**Density of states near the Fermi level and Fermi velocity of crystals of two elements**

We begin with a table of 9 crystals of two elements and their density of states near the Fermi level and Fermi velocity. The values come from calculations with PW91, carried out in Elk. Before these calculations, the structures had been relaxed with another method, r2SCAN. Unlike the other columns, the mean atomic mass does not come from the calculations but from the formula of each crystal.

| crystal | structure | DOS within 0.2 eV of the Fermi level (states/eV per atom) | mean Fermi velocity (×10⁵ m/s) | mean atomic mass (u) |
|---|---|---|---|---|
| SnPb | P4/mmm | 0.608 | 11.814 | 162.95 |
| GdAg | CsCl type | 1.234 | 3.201 | 132.56 |
| CuAu | P4/mmm | 0.307 | 10.987 | 130.26 |
| LaAg | CsCl type | 1.073 | 4.483 | 123.39 |
| CdAg | CsCl type | 0.251 | 15.625 | 110.14 |
| ScAg | CsCl type | 0.849 | 4.309 | 76.41 |
| Y2Si | R-3m | 1.141 | 2.409 | 68.63 |
| Y2C | R-3m | 0.929 | 2.160 | 63.27 |
| Y2B | R-3m | 1.744 | 1.670 | 62.87 |

The density of states near the Fermi level and the Fermi velocity tend to move in opposite directions: where the density of states near the Fermi level is higher, the Fermi velocity is mostly lower. GdAg and Y2C are one example that goes against this tendency. GdAg has the higher density of states near the Fermi level (1.234 states/eV per atom against 0.929 states/eV per atom), but its Fermi velocity is higher: 3.201 ×10⁵ m/s against 2.160 ×10⁵ m/s. If we take the 3 crystals that contain yttrium, their mean density of states near the Fermi level is 1.271 states/eV per atom. For the remaining crystals it is 0.720 states/eV per atom.